## Table of maximum zone-centre phonon frequency without LO shift and Young's modulus for crystals of space group Pmn2_1

This table gives the maximum zone-centre phonon frequency without LO shift and Young's modulus of 7 crystals of space group Pmn2_1, as obtained from PBE calculations carried out in VASP.

```
crystal  max. phonon at Γ, no LO shift (cm⁻¹)  Young's modulus (GPa)
RuSbAs                                  272.3                    217
FeTeS                                   333.5                    205
Ni2SiGe                                 379.3                    182
GaAlSb2                                 314.3                     73
LiAgH2                                 1228.2                     57
MnCdTe2                                 184.5                     32
LiAgCl2                                 326.5                     16
```

The Young's modulus does not follow the maximum zone-centre phonon frequency without LO shift in any obvious way here. Among the crystals in the table, RuSbAs has the highest Young's modulus (217 GPa) and LiAgCl2 has the lowest Young's modulus (16 GPa).